The table below lists the mean nearest-neighbour distance and net spin moment per atom of 16 films with (110) faces that contain cobalt, all calculated with PBE in GPAW 26.7.0.

| crystal | crystal structure | film | mean nearest-neighbour distance (Å) | net moment per atom (μB) |
|---|---|---|---|---|
| HfGa2Co3(110) | – | 12 Å, Hf at the surface | 2.4776 | 0.0 |
| BeCo(110) | CsCl type | 11.0 Å | 2.2314 | 0.3 |
| VCo2Sn(110) | Heusler | 6.4 Å | 2.5093 | 0.4 |
| GaCo2Sn(110) | P4/mmm | 4.3 Å | 2.5515 | 0.5 |
| FeCoNi2B2(110) | Fmm2 | 3.6 Å | 1.9544 | 0.7 |
| Co2RhRu(110) | P4/mmm | 3.7 Å | 2.4569 | 1.0 |
| Co2Cu(110) | I4/mmm | 7.2 Å | 2.4104 | 1.1 |
| AlFeCo2(110) | P4/mmm | 8.1 Å | 2.4194 | 1.2 |
| Co(110) | fcc | 5.0 Å | 2.4024 | 1.8 |
| Fe2CoCu(110) | Pmmm | 6.2 Å | 2.4874 | 1.8 |
| Fe2CoAg(110) | Pmmm | 8.6 Å | 2.4746 | 1.8 |
| Fe2CoPd(110) | P4/mmm | 5.8 Å | 2.4715 | 2.0 |
| MnFe2Co(110) | P4mm | 8.0 Å | 2.4175 | 2.2 |
| Fe3Co2(110) | – | 10 Å, Co at the surface | 2.4211 | 2.2 |
| FeCo(110) | CsCl type | 6.0 Å | 2.4348 | 2.3 |
| Fe3Co(110) | Fm-3m | 6.0 Å | 2.4418 | 2.4 |

Comparing the mean nearest-neighbour distance with the net spin moment per atom across the table reveals no consistent pattern. VCo2Sn(110) and Fe2CoCu(110) have nearly the same mean nearest-neighbour distance (2.5093 Å and 2.4874 Å) but clearly different net spin moments per atom (0.4 μB and 1.8 μB).